### Calculated values of minimum direct gaps across crystals of four elements

The table below lists the minimum direct gaps of 13 crystals of four elements, calculated with LDA in Quantum ESPRESSO. Structural relaxation was carried out separately, using r2SCAN, before the properties were calculated. Unlike the other columns, the mean atomic mass requires no calculation, as it is fixed by the formula.

| crystal | mean atomic mass (u) | minimum direct gap (eV) |
|---|---|---|
| GaIn3Te2Se2 (C2) | 103.4 | 0.243 |
| AlGaAg2Te4 (I-4) | 102.9 | 0.511 |
| ZnCd3Te2Se2 (Amm2) | 102.0 | 0.187 |
| BaTaNO2 (P4/mmm) | 72.9 | 0.207 |
| HfNbNO3 (P2_1) | 55.6 | 2.544 |
| AlGa5As2P4 (P3m1) | 54.1 | 0.793 |
| ScInCd2O5 (P6_3/mmc) | 51.6 | 0.833 |
| BaHfAl2O6 (P4/mmm) | 46.6 | 2.476 |
| LiPbBO4 (I-4) | 41.3 | 1.728 |
| Be3CdSeS3 (Amm2) | 39.3 | 1.684 |
| HfTi2SiO8 (Immm) | 35.9 | 1.818 |
| YScAlN3 (Imm2) | 33.8 | 1.020 |
| ZnH2SO5 (P-1) | 19.9 | 4.414 |

Of the crystals listed, ZnH2SO5 has the largest minimum direct gap (4.414 eV) and ZnCd3Te2Se2 the smallest (0.187 eV). The minimum direct gap and the mean atomic mass broadly move in opposite directions: crystals with a larger minimum direct gap mostly show a lower mean atomic mass. The tendency does not hold for HfNbNO3 and YScAlN3. The minimum direct gap is 2.544 eV for HfNbNO3 and 1.020 eV for YScAlN3, while the mean atomic mass is 55.6 u and 33.8 u respectively, so the mean atomic mass of HfNbNO3 is higher. For the 3 entries that contain tellurium, the mean minimum direct gap comes to 0.314 eV. For all other entries it is 1.752 eV.